**Crystals of three elements, calculated bulk modulus, Debye temperature, minimum direct gap and refractive index**

The bulk modulus, Debye temperature, minimum direct gap and refractive index below were calculated for 19 crystals of three elements with PBEsol, using VASP.

```
crystal          structure  bulk modulus (GPa)  elastic Debye temperature (K)  minimum direct gap (eV)  long-wavelength refractive index
HfSiS4            I4_1/amd               95.10                            387                    1.812                             2.963
Rb3BrCl2             P-3m1               15.70                            160                    4.425                             1.570
MgHfSe3                R-3               64.70                            251                    1.687                             3.137
B4PN3                   Pm              287.62                           1498                    1.493                             2.699
SnSiO4               I-4m2              187.28                            551                    2.705                             1.929
SrCaO2                R-3m              102.96                            522                    3.470                             1.973
NaLaTe2               R-3m               29.01                            181                    2.078                             2.725
RbBiSe2               R-3m               35.32                            191                    1.425                             3.046
Al5B3N8                 Pm              241.63                           1023                    3.789                             2.207
TaIrSn        half-Heusler              199.73                            298                    1.549                             4.293
NaCdF3    cubic perovskite               63.93                            289                    4.370                             1.497
Si7SnC8              F-43m              206.90                            957                    1.346                             2.752
Al5AsP4                I-4               83.85                            493                    1.811                             2.927
Zr2HfO6                 C2               31.86                            196                    4.713                             1.673
ZrSiO4               F-43m              107.71                            361                    5.023                             1.522
Sc2AlN3              I-4m2              162.26                            564                    2.338                             2.506
Na3AsS4              I-43m               26.78                            207                    1.384                             2.195
MgSiO3                  Cm               83.51                            522                    1.590                             1.810
TaIrSi        half-Heusler              229.92                            341                    1.382                             4.209
```

The bulk modulus is highest for B4PN3, at 287.62 GPa, and lowest for Rb3BrCl2, at 15.70 GPa. By and large, the crystals with the higher bulk modulus are also those with the higher Debye temperature. Against this tendency, the bulk modulus of TaIrSn exceeds that of MgSiO3 (199.73 GPa against 83.51 GPa), while its Debye temperature is lower: 298 K against 522 K.